## Films with (110) faces that contain germanium: minimum direct gap, ionisation energy and electron affinity

This table holds minimum direct gap, ionisation energy and electron affinity for 14 films with (110) faces that contain germanium. The values come from PBE calculations in VASP.

| crystal | crystal structure | film | minimum direct gap (eV) | ionisation energy (eV) | electron affinity (eV) |
|---|---|---|---|---|---|
| SiGeO4(110) | I4_1md | 6.5 Å | 2.83 | 8.45 | 5.6 |
| ZnGeP2(110) | I-42d | 5.8 Å | 0.47 | 5.41 | 5.1 |
| ZrGeTe4(110) | Cmc2_1 | 7.7 Å | 0.43 | 4.73 | 4.3 |
| Ge5Sn(110) | C2/m | 7.9 Å, H-capped | 1.28 | 4.83 | 3.6 |
| GeSe2(110) | I-42d | 8.5 Å | 1.52 | 6.11 | 4.6 |
| Ge6Sb2N4O3(110) | – | 9 Å, Sb at the surface | 0.98 | 4.80 | 4.4 |
| SiGeSn2(110) | Imm2 | 4.1 Å, H-capped | 2.32 | 5.72 | 3.4 |
| Ge6As2N4O3(110) | – | 9 Å, As at the surface | 0.39 | 5.33 | 4.9 |
| Ge(110) | Ia-3 | 5.0 Å, H-capped | 1.41 | 4.89 | 3.6 |
| ZnGeAs2(110) | I-42d | 8.1 Å | 0.88 | 4.94 | 4.5 |
| GeSn(110) | zinc blende | 10.8 Å, H-capped | 0.28 | 4.49 | 4.2 |
| SiGe(110) | zinc blende | 7.9 Å, H-capped | 1.28 | 4.62 | 3.3 |
| CsRbGeF6(110) | F-43m | 9.5 Å | 5.83 | 8.15 | 2.3 |
| MgGeP2(110) | I-42d | 8.2 Å | 1.05 | 5.40 | 4.4 |

The minimum direct gap ranges from 0.28 eV for GeSn(110) to 5.83 eV for CsRbGeF6(110). As a rule, a higher ionisation energy goes with a larger minimum direct gap in this table. One exception: Ge6As2N4O3(110) has a higher ionisation energy than SiGe(110) (5.33 eV against 4.62 eV), while its minimum direct gap is smaller (0.39 eV against 1.28 eV).